## Crystals of space group P3m1: minimum optical phonon frequency, Debye temperature, Poisson's ratio and shear modulus

The minimum optical phonon frequency, Debye temperature, Poisson's ratio and shear modulus shown here for 17 crystals of space group P3m1 were not measured but calculated, with PET-OMat-S as implemented in UPET 0.3.1.

<table>
<tr><th>crystal</th><th>min. optical phonon at Γ (cm⁻¹)</th><th>elastic Debye temperature (K)</th><th>Poisson's ratio</th><th>shear modulus (GPa)</th></tr>
<tr><td>ZrHfTaN3</td><td>99.1</td><td>462</td><td>0.311</td><td>116.13</td></tr>
<tr><td>TaNbC</td><td>140.3</td><td>412</td><td>0.301</td><td>100.65</td></tr>
<tr><td>NiCuIr</td><td>98.7</td><td>377</td><td>0.303</td><td>95.87</td></tr>
<tr><td>ScAl5N6</td><td>90.1</td><td>791</td><td>0.279</td><td>92.68</td></tr>
<tr><td>Ga6PN5</td><td>61.0</td><td>541</td><td>0.248</td><td>81.93</td></tr>
<tr><td>FeCo2Ni</td><td>81.5</td><td>423</td><td>0.304</td><td>70.12</td></tr>
<tr><td>NiPd</td><td>56.1</td><td>357</td><td>0.334</td><td>66.29</td></tr>
<tr><td>TiAlIr</td><td>100.7</td><td>348</td><td>0.301</td><td>65.33</td></tr>
<tr><td>Al3NiAg</td><td>127.0</td><td>459</td><td>0.256</td><td>63.29</td></tr>
<tr><td>AlGa2AsN2</td><td>86.8</td><td>453</td><td>0.273</td><td>56.61</td></tr>
<tr><td>Si3Ge2PbC2</td><td>56.3</td><td>393</td><td>0.254</td><td>51.35</td></tr>
<tr><td>In8P3N5</td><td>28.1</td><td>310</td><td>0.313</td><td>35.97</td></tr>
<tr><td>Al2NiAu</td><td>77.8</td><td>266</td><td>0.375</td><td>32.52</td></tr>
<tr><td>NiPdBiSb</td><td>94.5</td><td>203</td><td>0.362</td><td>27.58</td></tr>
<tr><td>In3Sb2P</td><td>27.1</td><td>205</td><td>0.288</td><td>20.42</td></tr>
<tr><td>Ga2In2BiAs3</td><td>21.0</td><td>190</td><td>0.319</td><td>17.67</td></tr>
<tr><td>MgCd2HgS4</td><td>25.7</td><td>217</td><td>0.354</td><td>17.08</td></tr>
</table>

In most cases, a higher minimum optical phonon frequency was accompanied by a higher shear modulus. A comparison of NiPdBiSb and NiPd gave a contrary result: NiPdBiSb had a higher minimum optical phonon frequency (94.5 cm⁻¹, against 56.1 cm⁻¹ for NiPd), but its shear modulus was lower (27.58 GPa, against 66.29 GPa). Averaged over the 3 crystals that contain indium, the minimum optical phonon frequency was 25.4 cm⁻¹, compared with 85.4 cm⁻¹ for the remaining crystals. The crystals ZrHfTaN3 and TiAlIr had nearly the same minimum optical phonon frequency (99.1 cm⁻¹ and 100.7 cm⁻¹) but clearly different values of shear modulus (116.13 GPa and 65.33 GPa).